**Crystals that contain cadmium: effective hole mass, minimum direct gap, effective electron mass and formation energy**

I used VASP with r2SCAN to calculate the effective hole mass, minimum direct gap, effective electron mass and formation energy of 15 crystals that contain cadmium, and the table lists the results.

```
crystal         structure  hole mass (mₑ)  minimum direct gap (eV)  electron mass (mₑ)  formation energy (eV/atom)
Sc3AlCd2O8           R-3m           0.950                    3.052                 0.4                     -3.0137
HfCdMoO6             P312           1.169                    2.707                 1.4                     -2.4959
CaMg2CdO4              Cm           2.541                    2.427                 0.3                     -2.4447
MgZnCdO3           P2_1/m           0.937                    1.738                 0.2                     -1.8942
Cd2PbS3             P-3m1           0.546                    1.713                 0.2                     -0.6928
Mg4Cd3O7             Imm2           1.504                    1.696                 0.3                     -2.1498
Cd4Pb2Se3S3          P3m1           0.910                    1.672                 0.3                     -0.6394
MgZnCd2Te4             Pm           0.278                    1.489                 0.1                     -0.6711
CdP4             P4_12_12           1.283                    1.387                 0.9                     -0.1327
Zn2Cd2TeSeS2         Amm2           0.301                    1.086                 0.1                     -0.7304
Cd5Se4S              Imm2           0.255                    1.079                 0.1                     -0.7583
CdSe          zinc blende           0.226                    1.024                 0.1                     -0.7526
CdSe3C               R-3c           0.742                    0.970                 0.3                      0.1501
Cd3TeSeS             Imm2           0.247                    0.948                 0.1                     -0.6801
CdHgSnSe3            P3m1           0.576                    0.850                 0.2                     -0.3589
```

As a tendency, the minimum direct gap and the formation energy run in opposite directions: the crystals whose minimum direct gap is larger mostly have a formation energy that is lower. Cd4Pb2Se3S3 does not fit this tendency: its minimum direct gap is larger than that of CdSe (1.672 eV against 1.024 eV), yet its formation energy is higher (-0.6394 eV/atom against -0.7526 eV/atom). The minimum direct gap ranges from 0.850 eV for CdHgSnSe3 to 3.052 eV for Sc3AlCd2O8.